Computed volumes per atom for crystals of four elements

For 9 crystals of four elements, the table gives the volumes per atom. The calculations used PET-MAD-S 1.6+D3(BJ) as implemented in UPET 0.3.1. Unlike the other columns, the mean atomic mass comes from the formula, not from the calculations.

| crystal | structure | mean atomic mass (u) | volume per atom (Å³) |
|---|---|---|---|
| BiSbS2I2 | Pmc2_1 | 108 | 30.472 |
| GaIn3Sb3P | Amm2 | 101 | 30.458 |
| ZnHgAsI | P3m1 | 117 | 28.907 |
| GeSnBi4Se8 | Cm | 119 | 27.841 |
| Zn2GeSe2S2 | P-42m | 61 | 22.364 |
| LiYPCl | R3m | 41 | 21.709 |
| Al2Ga3AsP4 | Cm | 46 | 20.538 |
| LaScSi2O7 | C2 | 32 | 12.610 |
| Mg3Zn2CdO6 | Pm | 34 | 12.350 |

The volume per atom is largest for BiSbS2I2 and smallest for Mg3Zn2CdO6. The volume per atom tends to be larger in crystals whose mean atomic mass is higher. For GeSnBi4Se8 and BiSbS2I2 the order is not as expected. GeSnBi4Se8 has a higher mean atomic mass (119 u against 108 u) and a smaller volume per atom (27.841 Å³ against 30.472 Å³).